# A table of formation energy and longitudinal speed of sound for crystals that contain cobalt

Using MACE 0.3.16 with MACE-MPA-0, we calculated the formation energy and longitudinal speed of sound of 9 crystals that contain cobalt. The results are tabulated here.

```
crystal	structure	formation energy (eV/atom)	longitudinal speed of sound (km/s)
TiCo6SiGe5	P6mm	-0.3122	6.32
Al7Co4Cu3	P3m1	-0.1047	5.93
MnGaCo2	Heusler	-0.2573	5.89
TiAl3Co2	P-3m1	-0.2091	5.82
Co3NiGe2	Pm	-0.1898	5.67
Mn3Co5	P3m1	0.0297	5.65
Co2Ir	P3m1	0.0379	5.60
CoNiPt	P3m1	0.0036	5.11
Nb2CoCu	P4/mmm	0.0032	5.08
```

The data show a tendency for longitudinal speed of sound to be lower where formation energy is higher. For Al7Co4Cu3 and TiAl3Co2, the trend is reversed: -0.1047 eV/atom against -0.2091 eV/atom in formation energy, but 5.93 km/s against 5.82 km/s in longitudinal speed of sound, so the longitudinal speed of sound of Al7Co4Cu3 is higher. Among all entries, Co2Ir has the highest formation energy at 0.0379 eV/atom, while TiCo6SiGe5 has the lowest at -0.3122 eV/atom.